### Notes on bulk modulus, transverse speed of sound and density of crystals of four elements

For 15 crystals of four elements I calculated the bulk modulus, transverse speed of sound and density with PET-MAD-S 1.6, using UPET. The results are in the table.

\begin{tabular}{lrrrr}
\hline
crystal & structure & bulk modulus (GPa) & transverse speed of sound (km/s) & density (g/cm³) \\
\hline
Cs2Rb2PI & R-3m & 8.13 & 1.01 & 3.033 \\
Cs2TeICl5 & I4mm & 11.01 & 1.28 & 3.632 \\
GaPt6SiGe & P-6 & 184.07 & 1.39 & 16.398 \\
CsCdIF2 & Pmmm & 36.15 & 1.66 & 5.128 \\
Cu4SiSn3P8 & C2 & 78.75 & 2.20 & 4.563 \\
InCuSn2P4 & I-4 & 68.31 & 2.62 & 4.778 \\
Al4InSb2As3 & Cm & 57.35 & 2.69 & 4.323 \\
Al2In3As2P3 & Cm & 65.81 & 2.80 & 4.347 \\
Al6SbAs3P2 & P31m & 68.36 & 3.42 & 3.417 \\
TaW2SiGe5 & Cm & 165.52 & 3.45 & 11.493 \\
Al2GaBAs4 & P-42m & 78.18 & 3.47 & 4.434 \\
WMoSiGe3 & Amm2 & 172.36 & 3.78 & 9.984 \\
NaScNCl & R3m & 68.18 & 3.97 & 3.059 \\
Zr2NbCN2 & Imm2 & 225.90 & 4.40 & 7.287 \\
Ti2MoCN2 & P3m1 & 268.71 & 4.42 & 6.468 \\
\hline
\end{tabular}

Ti2MoCN2 has the highest bulk modulus in the table, 268.71 GPa, and Cs2Rb2PI has the lowest bulk modulus, 8.13 GPa. On the whole, the bulk modulus is higher where the density is higher. An exception is CsCdIF2: its density is higher than that of Al6SbAs3P2 (5.128 g/cm³ against 3.417 g/cm³), yet its bulk modulus is lower (36.15 GPa against 68.36 GPa). TaW2SiGe5 and Ti2MoCN2 also go against the trend: TaW2SiGe5 has the higher density (11.493 g/cm³ against 6.468 g/cm³), yet its bulk modulus is lower, 165.52 GPa against 268.71 GPa for Ti2MoCN2. I split the table: the 3 crystals that contain iodine average 18.43 GPa in bulk modulus, the remaining ones 125.12 GPa.